For each of 13 arsenic vacancies, the table gives the maximum shift of a host atom, defect formation energy and outward shift of the neighbours, computed with PET-OMat-S+D3(BJ) using the UPET code.

| crystal | crystal structure | defect | max. shift of a host atom (Å) | defect formation energy (eV) | mean outward shift of neighbours (Å) |
|---|---|---|---|---|---|
| Ga5BAs6 | Pmm2 | As vacancy (site 1 of 4), cell of 23 atoms | 0.63 | 3.23 | 0.44 |
| Sr3AsBr3 | Pm-3m | As vacancy, cell of 27 atoms | 0.02 | 4.13 | 0.02 |
| AlGa3AsP3 | R3m | As vacancy, cell of 31 atoms | 0.23 | 3.35 | -0.20 |
| GaInAs2 | P3m1 | As vacancy (next to 4 In), cell of 31 atoms | 0.41 | 1.89 | -0.21 |
| Ga4SbAs3 | Amm2 | As vacancy (site 1 of 2), cell of 31 atoms | 1.03 | 2.38 | -0.23 |
| GaAs | wurtzite | As vacancy, cell of 35 atoms | 0.39 | 3.03 | -0.23 |
| Al2In4SbAs5 | Cm | As vacancy (site 4 of 5), cell of 35 atoms | 0.44 | 2.39 | -0.23 |
| In4AsP3 | P-43m | As vacancy, cell of 31 atoms | 0.26 | 2.13 | -0.26 |
| GaAlAs2 | P-4m2 | As vacancy, cell of 31 atoms | 0.37 | 3.39 | -0.27 |
| Ga3InAs4 | Amm2 | As vacancy (next to 2 Ga and 2 In), cell of 31 atoms | 0.58 | 1.83 | -0.29 |
| Ga5As4P | R3m | As vacancy (site 1 of 4), cell of 29 atoms | 0.39 | 2.93 | -0.30 |
| Al4In3As7 | R3m | As vacancy (site 5 of 7), cell of 41 atoms | 0.43 | 1.94 | -0.33 |
| Al2AsP | P-4m2 | As vacancy, cell of 31 atoms | 0.49 | 3.63 | -0.34 |

There is no obvious pattern linking the defect formation energy to the outward shift of the neighbours in this set. No crystal in the table has an outward shift of the neighbours above that of the As vacancy in Ga5BAs6, which comes to 0.44 Å, and none falls below that of the As vacancy in Al2AsP, at -0.34 Å. The defects here are neutral, and their energies refer to atoms exchanged with the pure elements.